## Table of maximum atomic spin moment and maximum gap near the Fermi level for point defects in crystals that contain titanium

The table lists the maximum atomic spin moment and maximum gap near the Fermi level of 16 point defects in crystals that contain titanium, calculated with PBEsol in Quantum ESPRESSO 7.5.

| crystal | crystal structure | defect | max. spin moment of an atom (μB) | max. gap near the Fermi level (eV) |
|---|---|---|---|---|
| Hf3TiO8 | P-43m | Cu-doped, cell of 48 atoms | 1.0 | 2.86 |
| BaSrTi2O6 | Cm | Ti vacancy (site 1 of 2), cell of 29 atoms | 0.6 | 1.71 |
| TiO2 | I4_1/amd | K-doped, cell of 30 atoms | 0.6 | 1.77 |
| MgTiO3 | R-3 | 16.7% N | 0.6 | 2.14 |
| Ba2SrTi3O9 | Amm2 | 11.1% N | 0.6 | 0.93 |
| Sr2HfTiO6 | I4/m | 16.7% N | 0.5 | 1.64 |
| Zr2TiGeO8 | Cm | 4.17% N | 0.5 | 1.98 |
| ZrHf2TiO8 | Pm | 12.5% N | 0.4 | 1.75 |
| TiSiGe2N4O2 | P1 | 8.33% C | 0.4 | 1.48 |
| BaTiO3 | Pm | Ti vacancy, cell of 29 atoms | 0.4 | 2.41 |
| ZrHfTi2O8 | Cmm2 | 3.12% P | 0.3 | 0.64 |
| TiSiN2O | Cc | 25% Cl | 0.3 | 2.22 |
| HfTi3O8 | Amm2 | 6.25% F | 0.3 | 2.90 |
| NaTi2BiO6 | R3 | Na vacancy, cell of 39 atoms | 0.1 | 2.32 |
| TiSnS4 | I-4 | In-doped, cell of 30 atoms | 0.1 | 1.00 |
| TiSiC2 | P3m1 | V-doped, cell of 36 atoms | 0.1 | 0.69 |

HfTi3O8 with 6.25% F has the largest maximum gap near the Fermi level in the table, 2.90 eV, and ZrHfTi2O8 with 3.12% P has the smallest maximum gap near the Fermi level, 0.64 eV. No clear trend links the maximum gap near the Fermi level to the maximum atomic spin moment across these crystals. Similar maximum gaps near the Fermi level do not guarantee similar maximum atomic spin moments: Cu-doped Hf3TiO8 has 2.86 eV and 1.0 μB, HfTi3O8 with 6.25% F has 2.90 eV and 0.3 μB.